## Calculated product of resistivity and mean free path and minimum optical phonon frequency across elemental crystals

Listed below are 9 elemental crystals, each with its product of resistivity and mean free path and minimum optical phonon frequency as calculated with PBEsol in the unnamed plane-wave code.

| crystal | structure | resistivity × mean free path (×10⁻¹⁶ Ω m²) | min. optical phonon at Γ (cm⁻¹) |
|---|---|---|---|
| Sn | I4_1/amd | 8.259 | 44.74 |
| In | Cmce | 22.952 | 48.42 |
| Lu | hcp | 9.355 | 71.93 |
| Cu | P6_3/mmc | 6.696 | 83.93 |
| Sb | R-3m | 72.671 | 91.91 |
| Rh | P6_3/mmc | 3.966 | 95.14 |
| Cu | hcp | 6.548 | 113.71 |
| Ir | hcp | 3.867 | 126.11 |
| Os | hcp | 5.506 | 168.53 |

Of the crystals listed, Os has the highest minimum optical phonon frequency, 168.53 cm⁻¹, and Sn the lowest, 44.74 cm⁻¹. A larger product of resistivity and mean free path is, for the most part, accompanied by a lower minimum optical phonon frequency. One exception is Sb: its product of resistivity and mean free path is larger than that of Sn (72.671 ×10⁻¹⁶ Ω m² against 8.259 ×10⁻¹⁶ Ω m²), yet its minimum optical phonon frequency, 91.91 cm⁻¹, is higher than that of Sn, 44.74 cm⁻¹.